Mean nearest-neighbour distance and density of crystals that contain nitrogen, calculated values

Using VASP 6.6.1 with PBEsol, the mean nearest-neighbour distance and density were calculated for 10 crystals that contain nitrogen, and the results are collected below. The mean atomic mass is not a calculated result but follows directly from the chemical formula.

```
crystal                mean atomic mass (u)  mean nearest-neighbour distance (Å)  density (g/cm³)
B7P3N4 (R3m)                           16.0                                1.655             3.24
Al3Ga3PN5 (P3m1)                       32.6                                1.949             4.43
VCrRu2N4 (P3m1)                        45.1                                2.022             8.45
Sr3CaZn2N4 (Amm2)                      49.0                                2.084             4.53
SiGePbN4 (I2_12_12_1)                  52.0                                1.819             7.00
Ga2AsN (F-43m)                         57.1                                2.114             5.57
Ni3AgN (Pm-3m)                         59.6                                2.041             9.24
VWN2 (P4/mmm)                          65.7                                2.098            11.66
Hf3Ti2N5 (R-3m)                        70.1                                2.181            11.02
HfCdN2 (P3m1)                          79.7                                2.166             9.88
```

Of all entries, the density is highest for VWN2, at 11.66 g/cm³, and lowest for B7P3N4, at 3.24 g/cm³. Crystals with a higher mean atomic mass tend to have a higher density as well. The tendency does not hold for Ga2AsN and VCrRu2N4. Although Ga2AsN has a higher mean atomic mass (57.1 u, against 45.1 u for VCrRu2N4), its density of 5.57 g/cm³ is lower than the 8.45 g/cm³ of VCrRu2N4. Although the atoms of Ga2AsN are heavier, it is the less dense of the two. This follows entirely from the volume per atom, which is 17.01 Å³ for Ga2AsN against 8.87 Å³ for VCrRu2N4.